Using WC in FLEUR MaX-R8.1, we calculated the band gaps of 18 crystals that contain indium, and the results are listed below. For the record, LDA was used to relax the crystal structures before these values were calculated. Unlike the other columns, the mean atomic mass comes straight from the formula rather than from the calculations.

| crystal | band gap (eV) | mean atomic mass (u) |
|---|---|---|
| In3Au2Pd2Sn (Amm2) | 0.0 | 134 |
| In2Cu3Ag3 (Pm) | 0.0 | 93 |
| InAs (zinc blende) | 0.0 | 95 |
| InN (zinc blende) | 0.0 | 64 |
| InS (I4/mcm) | 0.0 | 73 |
| LiInO (P4/mmm) | 0.0 | 46 |
| InAg6Sn (P4/mmm) | 0.0 | 110 |
| AlIn2Sb3 (P3m1) | 0.3 | 104 |
| In4AsP3 (Pmm2) | 0.4 | 78 |
| InCuO2 (P6_3/mmc) | 0.5 | 53 |
| InP (zinc blende) | 0.7 | 73 |
| InCdS2Cl (P2/m) | 0.7 | 65 |
| YScInN3 (C2/m) | 0.9 | 48 |
| AlGa2InS6 (R3) | 1.1 | 47 |
| ScInN2 (Pmmn) | 1.7 | 47 |
| ScAlInN3 (C2/m) | 2.2 | 38 |
| AlGaIn2O6 (R3) | 2.4 | 42 |
| La2GaInO6 (R-3) | 3.6 | 56 |

Crystals with a higher mean atomic mass tend to have a smaller band gap, though there are exceptions. Counterexample: InP, mean atomic mass 73 u, band gap 0.7 eV, against LiInO, mean atomic mass 46 u, band gap 0.0 eV. The mean atomic mass is higher for InP, the band gap larger. AlIn2Sb3 and InN are another exception: AlIn2Sb3 has the higher mean atomic mass (104 u against 64 u), yet its band gap is larger (0.3 eV against 0.0 eV). Of the crystals listed, 3 contain gallium. Their mean band gap is 2.4 eV, while the others have a mean of 0.5 eV. Band gaps calculated with WC tend to fall short of measured band gaps.